## Volume per atom and density across crystals that contain lithium

For 9 crystals that contain lithium, we calculated the volume per atom and density. The calculations used CHGNet 0.3.0 and were carried out in the chgnet package.

| crystal | volume per atom (Å³) | density (g/cm³) |
|---|---|---|
| LiGa2Rh (Heusler) | 14.23 | 7.27 |
| LiTiO2 (I4_1/amd) | 8.92 | 4.04 |
| LiPd (WC type) | 14.02 | 6.71 |
| Li2MnF6 (P4_2/mnm) | 10.75 | 3.14 |
| LiIn (CsCl type) | 19.65 | 5.15 |
| Li5CdAg6Sn4 (Fmm2) | 18.81 | 7.00 |
| LiV2O5 (Pnma) | 12.23 | 3.21 |
| LiTaO3 (P4/mbm) | 11.69 | 6.70 |
| LiF (wurtzite) | 10.60 | 2.03 |

In most cases, the crystals with the higher density also show the larger volume per atom. LiGa2Rh and LiIn break the pattern. The density of LiGa2Rh, 7.27 g/cm³, is higher than the 5.15 g/cm³ of LiIn. Even so, its volume per atom is smaller: 14.23 Å³ against 19.65 Å³. Every density here comes from one relation. It is the mean atomic mass, in u, over the volume per atom, in Å³. Multiplying by 1.6605 gives g/cm³.